# Computed Sommerfeld coefficient and maximum lasting d-shell moment of crystals that contain oxygen

The table lists 20 crystals that contain oxygen with their Sommerfeld coefficient and maximum lasting d-shell moment, calculated with PBEsol+DMFT in w2dynamics 1.1.5 on the bands of Quantum ESPRESSO 7.5. Each crystal structure had been relaxed with r2SCAN beforehand. The DMFT results are for the paramagnetic state at 600 K. The formula alone fixes the mean atomic mass, so this column is not a calculated result.

| crystal | structure | Sommerfeld coefficient γ (mJ/(K²·mol of atoms)) | max. lasting moment of a d shell (μB) | mean atomic mass (u) |
|---|---|---|---|---|
| Sr2CuSO2 | Immm | 0.3 | 0.021 | 50.47 |
| Ti2O | CdI2 type | 1.0 | 0.034 | 37.24 |
| ZrTiO2 | P321 | 0.2 | 0.047 | 42.77 |
| ZrHf2TiO2 | C2/m | 0.7 | 0.071 | 88.01 |
| HfTiO | P2/m | 0.8 | 0.075 | 80.79 |
| Ti4CO | I4_1md | 1.1 | 0.103 | 36.58 |
| NaTi2O4 | Imm2 | 0.5 | 0.110 | 26.10 |
| BaSrTiNbO6 | F-43m | 0.8 | 0.142 | 46.17 |
| BaSrNb2O6 | Fm-3m | 0.8 | 0.158 | 50.68 |
| Sr2Ti2O5 | P4/mmm | 1.3 | 0.185 | 39.00 |
| Ti4O | Pm-3m | 2.3 | 0.199 | 41.49 |
| Ca2NbO4 | I4/mmm | 1.5 | 0.340 | 33.87 |
| BaSr2V3O9 | P-3m1 | 1.4 | 0.418 | 40.63 |
| BaSrCu6O8 | Immm | 3.1 | 0.460 | 45.89 |
| Sr2LiRuO6 | I4/m | 2.0 | 0.466 | 37.92 |
| Ca2LiRuO6 | I4/m | 2.1 | 0.515 | 28.42 |
| VO2 | Pbca | 12.0 | 0.927 | 27.65 |
| Ba2TiRuO6 | P4/mmm | 2.3 | 0.996 | 51.96 |
| SrCaRu2O6 | P4/mmm | 6.9 | 1.054 | 42.58 |
| NiAuO2 | R-3m | 7.0 | 1.610 | 71.92 |

The maximum lasting d-shell moment and the Sommerfeld coefficient tend to rise together: a larger maximum lasting d-shell moment usually means a larger Sommerfeld coefficient. NaTi2O4 and Ti2O go against this tendency: NaTi2O4 has the larger maximum lasting d-shell moment (0.110 μB against 0.034 μB), yet its Sommerfeld coefficient, 0.5 mJ/(K²·mol of atoms), is smaller than that of Ti2O, 1.0 mJ/(K²·mol of atoms). NiAuO2 has the largest maximum lasting d-shell moment in the table, 1.610 μB, and Sr2CuSO2 the smallest, 0.021 μB.

Calculations of this kind do not show whether all of these crystals can be made. Some of them exist only on paper.